The table lists 13 crystals that contain niobium together with their formation energy and mean nearest-neighbour distance, as calculated with optB88-vdW in CP2K. The mean atomic mass is not a calculated result. It follows directly from the formula.

| crystal | structure | formation energy (eV/atom) | mean atomic mass (u) | mean nearest-neighbour distance (Å) |
|---|---|---|---|---|
| NbW3Te6Se2 | Pm | -0.195 | 130.7 | 2.72 |
| Nb2Pd3Te8 | Pbam | -0.414 | 117.4 | 2.70 |
| Ta2NbReSe8 | P3m1 | -0.664 | 106.1 | 2.60 |
| TaNbTe2S2 | P3m1 | -0.807 | 98.9 | 2.60 |
| NbMo3 | P4/mmm | -0.078 | 95.2 | 2.77 |
| NbMoSe3S | P3m1 | -0.844 | 76.3 | 2.55 |
| Ta2NbReS8 | P3m1 | -1.098 | 74.8 | 2.47 |
| Zr3NbW2N6 | Cm | -1.140 | 68.2 | 2.22 |
| TaNb2C3 | Immm | -0.700 | 67.1 | 2.23 |
| ZrNb2RuSi4 | Pm | -0.449 | 61.3 | 2.55 |
| NbInS4 | R-3m | -0.747 | 56.0 | 2.58 |
| TiNbAlC | P-3m1 | -0.681 | 44.9 | 2.33 |
| KNbCl6 | P2_1 | -1.760 | 43.1 | 2.48 |

None of the other crystals reaches the formation energy of NbMo3, which is -0.078 eV/atom, and none goes below that of KNbCl6, which is -1.760 eV/atom. Where the formation energy is higher, the mean nearest-neighbour distance is usually larger too. Compare TiNbAlC with NbMoSe3S. The formation energy is higher for TiNbAlC (-0.681 eV/atom against -0.844 eV/atom), but the mean nearest-neighbour distance of TiNbAlC is smaller (2.33 Å against 2.55 Å). Keep in mind that these results say nothing about whether every crystal here can actually be made. Some exist only on paper.